Crystals that contain nickel: calculated maximum atomic spin moment, mean nearest-neighbour distance and density

For 10 crystals that contain nickel, the table reports maximum atomic spin moment, mean nearest-neighbour distance and density. All entries come from r2SCAN calculations run in VASP.

```
crystal            max. spin moment of an atom (μB)  mean nearest-neighbour distance (Å)  density (g/cm³)
CoNiCu2 (Pmm2)                                1.977                                 2.47            9.193
CaMgNi4O8 (I-4)                               0.853                                 1.89            4.779
Ni20Sn3B6 (Fm-3m)                             0.054                                 2.14            8.933
FeNi2O4 (spinel)                              3.821                                 1.87            5.886
FeCoNi (Pmm2)                                 2.818                                 2.43            8.669
FeNi2 (P-6m2)                                 2.788                                 2.48            8.765
Cr2NiO4 (spinel)                              2.840                                 1.96            5.277
NiPd3 (C2/c)                                  1.144                                 2.64           11.081
CoNiPt2 (P3m1)                                2.121                                 2.52           15.718
SrNiO2 (Cmcm)                                 1.536                                 2.05            5.328
```

In general, a larger mean nearest-neighbour distance goes with a higher density in this table. Cr2NiO4 and FeNi2O4 run against this tendency: Cr2NiO4 has the larger mean nearest-neighbour distance of the two (1.96 Å against 1.87 Å), yet its density is lower (5.277 g/cm³ against 5.886 g/cm³). Of the entries, 4 contain oxygen. Their mean density is 5.317 g/cm³, against 10.393 g/cm³ for the remainder. CoNiPt2 has the highest density in the table, at 15.718 g/cm³, and CaMgNi4O8 the lowest, at 4.779 g/cm³.